The table lists the minimum optical phonon frequency, volume per atom, Young's modulus and maximum zone-centre phonon frequency without LO shift of 13 crystals that contain cobalt, all calculated with MEAM in LAMMPS.

```
crystal	structure	min. optical phonon at Γ (cm⁻¹)	volume per atom (Å³)	Young's modulus (GPa)	max. phonon at Γ, no LO shift (cm⁻¹)
Co3Ni2	C2/m	201	11.037	227.13	307.46
CoCu4	C2/m	133	11.763	148.00	239.77
Co4Pd	Cmcm	127	11.903	264.00	326.43
FeCoNi	C2/m	118	11.323	209.19	288.55
FeCoNi2	P4mm	116	11.229	197.12	303.77
MnFeCoNi	P2/m	115	11.493	173.52	285.22
CoCu3	Cmmm	111	11.758	159.83	231.96
Mn3Co2Ni7	P2/m	108	11.271	194.41	306.66
MnFe2CoNi8	P4/mmm	102	11.241	224.73	301.62
Mn3Co2Ni7	Pmmm	96	11.275	192.64	308.39
FeCo4	Immm	92	11.246	206.04	277.14
FeCo4Ni3	P3m1	57	11.112	229.90	302.11
Co3Pd	P-3m1	26	12.157	226.81	311.24
```

The calculated minimum optical phonon frequency was highest for Co3Ni2 (201 cm⁻¹) and lowest for Co3Pd (26 cm⁻¹). In this set of crystals, the minimum optical phonon frequency gave no clear indication of the Young's modulus.